We use GPAW 26.7.0 with PBE to calculate the density of states near the Fermi level, outward shift of the neighbours, maximum atomic spin moment and defect formation energy of 8 point defects in crystals that contain iron. The table shows the results.

```
crystal,crystal structure,defect,DOS within 0.4 eV of the Fermi level (states/eV per atom),mean outward shift of neighbours (Å),max. spin moment of an atom (μB),defect formation energy (eV)
AlFe,CsCl type,"Al-on-Fe antisite, cell of 32 atoms",1.0,0.11,1.3,1.25
FeTe,NiAs type,"Te vacancy, cell of 31 atoms",1.0,0.03,2.2,2.10
FeGe,P6/mmm,"Ge vacancy (site 2 of 2), cell of 35 atoms",0.8,0.01,1.6,1.72
La2FeRuSi2,P-4m2,"Fe-on-La antisite, cell of 24 atoms",0.8,-0.02,2.9,2.49
Li4Fe3MoP4,Amm2,"Li vacancy (next to 3 Fe, 4 Li, 1 Mo and 5 P), cell of 23 atoms",0.5,-0.02,1.5,1.48
HfFe2,cubic Laves,"Fe vacancy, cell of 23 atoms",0.9,-0.03,1.9,2.99
La2MnFeSi2,P-4m2,"Mn vacancy, cell of 23 atoms",0.9,-0.24,2.4,1.04
Ga2FeSe4,P-42m,"Se vacancy, cell of 27 atoms",0.4,-0.49,3.2,2.64
```

Most crystals follow one pattern here: the larger the maximum atomic spin moment, the smaller the outward shift of the neighbours. Compared with the Li vacancy in Li4Fe3MoP4, the Te vacancy in FeTe goes against the trend. It has a larger maximum atomic spin moment, 2.2 μB instead of 1.5 μB, and still its outward shift of the neighbours of 0.03 Å is larger than the -0.02 Å of the Li vacancy in Li4Fe3MoP4. Of all the crystals here, the Al-on-Fe antisite in AlFe shows the largest outward shift of the neighbours, at 0.11 Å, while the Se vacancy in Ga2FeSe4 shows the smallest outward shift of the neighbours, at -0.49 Å. I treat the defects as neutral and give their energies for atoms exchanged with the pure elements.